**Calculated surface energy and mean nearest-neighbour distance of films with (100) faces**

The following table gives calculated values for the surface energy and mean nearest-neighbour distance of 16 films with (100) faces. All values come from PET-OMAD-S calculations performed in UPET.

```
crystal          crystal structure    film  surface energy (J/m²)  mean nearest-neighbour distance (Å)
NaBiS2(100)                   Fdd2   8.1 Å                    0.4                               2.6047
Mg4CdS5(100)                 I-4m2   4.0 Å                    0.5                               2.3737
Ga6Sb2AsP3(100)                 C2  18.4 Å                    0.6                               2.4123
Ga2AsP(100)                 Pmn2_1   4.0 Å                    0.6                               2.3232
TiGeO4(100)                   Cmmm  13.0 Å                    0.6                               1.8506
Al2In3P5(100)                I-4m2   6.1 Å                    0.8                               2.4421
CaBe2Ge2(100)               P4/nmm  12.1 Å                    1.0                               2.4419
Si4GeC(100)                   Imm2   3.6 Å                    1.0                               2.0558
Pt2SiGe(100)                Pmn2_1   5.5 Å                    1.5                               2.4105
Si5Ge2C3(100)                   C2   3.8 Å                    1.6                               2.0352
PtSi(100)                     Pnma   8.4 Å                    1.7                               2.3863
TiSi2(100)                    Cmcm   7.0 Å                    2.1                               2.4647
Al2GaInN4(100)                 I-4   4.5 Å                    2.2                               1.8070
TiMoC(100)                   I-4m2   8.5 Å                    2.2                               2.0344
W3Si4Ge2(100)                 C2/m   6.0 Å                    2.7                               2.4248
Ta3Ga2(100)                 P4/mbm  10.3 Å                    2.8                               2.5832
```

Knowing the mean nearest-neighbour distance of a crystal in the table gives little indication of its surface energy. CaBe2Ge2(100) and W3Si4Ge2(100) have nearly the same mean nearest-neighbour distance, 2.4419 Å and 2.4248 Å, yet their surface energies differ clearly, at 1.0 J/m² and 2.7 J/m².